Crystals of three elements: net spin moments per atom

We calculated the net spin moments per atom of 21 crystals of three elements with vdW-DF-cx, using SIESTA 5.4.2, and collected the results in the table. The structures used here come from an earlier relaxation with PBEsol, a different method. The mean atomic mass column needs no calculation of the crystal. The formula fixes it.

```
crystal   structure  mean atomic mass (u)  net moment per atom (μB)
Mn3AgN        P-4m2                    57                     0.000
LuVHg          I4mm                   142                     0.000
MnGa2O4      spinel                    37                     0.000
LiVS2          R-3m                    31                     0.000
YNi2Pt3        Cmmm                   132                     0.001
Hf3VO8         Pmmm                    60                     0.083
TiCr3O6          R3                    30                     0.200
NaNiO2         C2/m                    28                     0.250
Nb4CrN5      I4/mmm                    49                     0.268
NbVO4          Cmmm                    35                     0.300
NbVO4        I4_1md                    35                     0.329
FeMoB         P-62m                    54                     0.407
Co3NiH4       Pm-3m                    30                     0.420
Y2Mn2O7       Fd-3m                    36                     0.545
VFe7B4         Cmm2                    40                     0.666
CoNiPt2        Cmmm                   127                     0.793
Co2NiRh        P3m1                    70                     1.135
Fe2NiCu        R-3m                    58                     1.357
Mn2Fe2Ni       I4mm                    56                     1.529
Fe6CuPt      P4/mmm                    74                     1.897
Fe6PdPt      P4/mmm                    80                     2.080
```

The 6 crystals that contain iron have a mean net spin moment per atom of 1.323 μB, the others one of 0.288 μB. Compare the net spin moment per atom and mean atomic mass columns: no clear pattern links them.